**Calculated maximum shift of a host atom, outward shift of the neighbours and defect formation energy of scandium vacancies in crystals that contain nitrogen**

The table lists the maximum shift of a host atom, outward shift of the neighbours and defect formation energy of 6 scandium vacancies in crystals that contain nitrogen. All values were calculated with r2SCAN in the unnamed code.

```
crystal	crystal structure	defect	max. shift of a host atom (Å)	mean outward shift of neighbours (Å)	defect formation energy (eV)
Sc5PN4	R-3m	Sc vacancy (site 2 of 3), cell of 29 atoms	0.21	0.2	6.38
YSc2InN4	I-4m2	Sc vacancy (site 1 of 2), −0.75% biaxial strain in the (001) plane, cell of 39 atoms	0.24	0.2	9.28
Sc5InN6	P2/m	Sc vacancy (site 2 of 3), cell of 23 atoms	0.13	0.1	10.14
ScN	rock salt	Sc vacancy, cell of 53 atoms	0.14	0.1	10.22
Sc5GaN6	P-3m1	Sc vacancy (site 3 of 3), cell of 47 atoms	0.12	0.1	10.38
Sc3AlIn2N6	P31m	Sc vacancy, cell of 35 atoms	0.22	0.2	10.39
```

The maximum shift of a host atom ranges from 0.12 Å for the Sc vacancy in Sc5GaN6 to 0.24 Å for the Sc vacancy in YSc2InN4. In most cases, a larger outward shift of the neighbours goes with a larger maximum shift of a host atom.

The energies are for neutral defects. Atoms are taken from or given to the pure elements.